The following table presents the volume per atom and density of 9 crystals of the Cu3Au type that contain silicon, as calculated with PBE using the unnamed plane-wave code. The mean atomic mass given in the table is not a result of the calculations. It follows directly from the chemical formula.

```
crystal  mean atomic mass (u)  volume per atom (Å³)  density (g/cm³)
Si3Cl                      30                 17.49              2.8
MnSi3                      35                 13.55              4.3
NiSi3                      36                 13.12              4.5
Si3Br                      41                 18.78              3.6
NbSi3                      44                 14.67              5.0
Si3Sn                      51                 18.57              4.5
Si3Sb                      52                 18.64              4.6
SiSe3                      66                 20.06              5.5
Cs3Si                     107                 52.70              3.4
```

- As a rule, though with some deviations, the crystals whose mean atomic mass is higher are also those whose volume per atom is larger.
- One deviation concerns NiSi3 and Si3Cl. The mean atomic mass is higher for NiSi3, at 36 u against 30 u, but the volume per atom of NiSi3, 13.12 Å³, is smaller than that of Si3Cl, 17.49 Å³.
- A further exception is found for Si3Sn and Si3Br: Si3Sn has the higher mean atomic mass of the two (51 u against 41 u), yet its volume per atom of 18.57 Å³ is smaller than that of Si3Br (18.78 Å³).
- Among the crystals in the table, Cs3Si has the largest volume per atom, at 52.70 Å³, and NiSi3 has the smallest volume per atom, at 13.12 Å³.